The change in volume per atom and distance to the site's neighbours of point defects in crystals that contain tellurium from calculation

The table lists the change in volume per atom and distance to the site's neighbours of 9 point defects in crystals that contain tellurium. I calculated all values with r2SCAN+rVV10 in the unnamed code.

```json
[
  {"crystal": "Mo4Te4Se3S", "crystal structure": "P3m1", "defect": "Br-doped, cell of 36 atoms", "change in volume (%)": -0.7, "mean distance to neighbours (Å)": 2.61},
  {"crystal": "WMo2Te4Se2", "crystal structure": "P3m1", "defect": "P-doped, cell of 63 atoms", "change in volume (%)": -0.5, "mean distance to neighbours (Å)": 2.37},
  {"crystal": "Mo2Te3S", "crystal structure": "Cm", "defect": "16.7% P", "change in volume (%)": -5.6, "mean distance to neighbours (Å)": 2.41},
  {"crystal": "CdHg3Te4", "crystal structure": "P-43m", "defect": "12.5% As", "change in volume (%)": -3.4, "mean distance to neighbours (Å)": 2.57},
  {"crystal": "Ge2Sb2Te5", "crystal structure": "P-3m1", "defect": "7.14% Pb", "change in volume (%)": -1.3, "mean distance to neighbours (Å)": 3.18},
  {"crystal": "Bi4Te3", "crystal structure": "R-3m", "defect": "Se-doped, cell of 28 atoms", "change in volume (%)": -1.0, "mean distance to neighbours (Å)": 2.90},
  {"crystal": "GeTe", "crystal structure": "R3m", "defect": "12.5% Fe", "change in volume (%)": -3.9, "mean distance to neighbours (Å)": 2.88},
  {"crystal": "Sn2Pb4Te5Se", "crystal structure": "P3m1", "defect": "In-doped, cell of 36 atoms", "change in volume (%)": -0.4, "mean distance to neighbours (Å)": 3.08},
  {"crystal": "ZnCu2GeTe4", "crystal structure": "I-4", "defect": "Al-doped, cell of 40 atoms", "change in volume (%)": 0.8, "mean distance to neighbours (Å)": 2.64}
]
```

Of the crystals in the table, Al-doped ZnCu2GeTe4 has the largest change in volume per atom, at 0.8 %, and Mo2Te3S with 16.7% P has the smallest change in volume per atom, at -5.6 %. There is no clear trend linking the change in volume per atom to the distance to the site's neighbours in these results. For the crystals that contain selenium, 3 in all, the mean change in volume per atom comes to -0.5 %, against -2.4 % for the remaining ones.